# Minimum direct gaps of crystals of space group C2 that contain oxygen

The following table holds calculated values. It gives the minimum direct gaps for 9 crystals of space group C2 that contain oxygen. The calculations used PBE0@PBE in GPAW 26.7.0. Before these calculations, the structures were relaxed with another method. That method was r2SCAN. Unlike the other columns, the mean atomic mass does not come from the calculations. It is read off the formula.

| crystal | mean atomic mass (u) | minimum direct gap (eV) |
|---|---|---|
| Si2GeCO8 | 22 | 7.6 |
| ZrSi2GeO8 | 29 | 7.3 |
| Si2GeSnO8 | 31 | 6.1 |
| MgZn2CdSi2O8 | 32 | 5.2 |
| LaLuSi2O7 | 44 | 7.5 |
| K2GePbO4 | 53 | 5.0 |
| LuYTa2O8 | 63 | 6.9 |
| Rb2GePbO4 | 64 | 4.7 |
| Cs2GePbO4 | 76 | 4.5 |

Among these crystals, the minimum direct gap is largest for Si2GeCO8 (7.6 eV). It is smallest for Cs2GePbO4 (4.5 eV). In most cases, the crystal with the larger minimum direct gap has the lower mean atomic mass. LaLuSi2O7 and Si2GeSnO8 form an exception. LaLuSi2O7 has the larger minimum direct gap of the two, with 7.5 eV against 6.1 eV. Its mean atomic mass, however, is higher, with 44 u against 31 u. Likewise, LuYTa2O8 has a larger minimum direct gap than MgZn2CdSi2O8, with 6.9 eV against 5.2 eV. Despite this, the mean atomic mass of LuYTa2O8 is higher than that of MgZn2CdSi2O8, with 63 u against 32 u.